### Results for films that contain silicon: electron affinity and ionisation energy

Here we summarize r2SCAN calculations in the unnamed code of the electron affinity and ionisation energy for 14 films that contain silicon. The crystal structures were relaxed beforehand with PBEsol.

| crystal | crystal structure | film | electron affinity (eV) | ionisation energy (eV) |
|---|---|---|---|---|
| SiGe(010) | C2/c | 11.8 Å, H-capped | 3.4 | 4.624 |
| SiO2(010) | Pna2_1 | 7.0 Å | 4.1 | 8.310 |
| SiGeSn(11-20) | P3m1 | 6.2 Å, H-capped | 3.2 | 4.831 |
| Si2GeC(100) | Pmn2_1 | 8.5 Å | 4.5 | 5.000 |
| SiGeSnN4(100) | – | 14 Å, Sn at the surface | 4.9 | 5.031 |
| Si3GeSnC3(11-20) | R3m | 8.4 Å | 4.5 | 4.598 |
| SiGe2C(11-20) | P3m1 | 7.0 Å | 4.3 | 4.672 |
| TaSiC2(11-20) | P3m1 | 8.0 Å | 4.1 | 4.230 |
| Si2Ge2SnPbN8(100) | – | 14 Å, Pb at the surface | 5.4 | 5.396 |
| HfSiO4(100) | Pmn2_1 | 7.5 Å | 2.4 | 6.454 |
| Si4Ge3SnC2(010) | Cm | 3.6 Å | 4.0 | 5.046 |
| CaMgSi2Ge2(11-20) | R3m | 3.8 Å | 4.0 | 4.084 |
| SiGe2Pb(11-20) | P3m1 | 10.4 Å | 4.4 | 4.795 |
| TiSiN2O(010) | Cc | 5.8 Å | 3.1 | 5.402 |

The ionisation energy spans from 4.084 eV for CaMgSi2Ge2(11-20) to 8.310 eV for SiO2(010). Sorting the crystals by ionisation energy does not put them in any recognizable order of electron affinity. The mean ionisation energy is 6.722 eV for the 3 crystals that contain oxygen and 4.755 eV for all others. With almost equal ionisation energy (5.396 eV for Si2Ge2SnPbN8(100), 5.402 eV for TiSiN2O(010)), these two still differ clearly in electron affinity: 5.4 eV against 3.1 eV.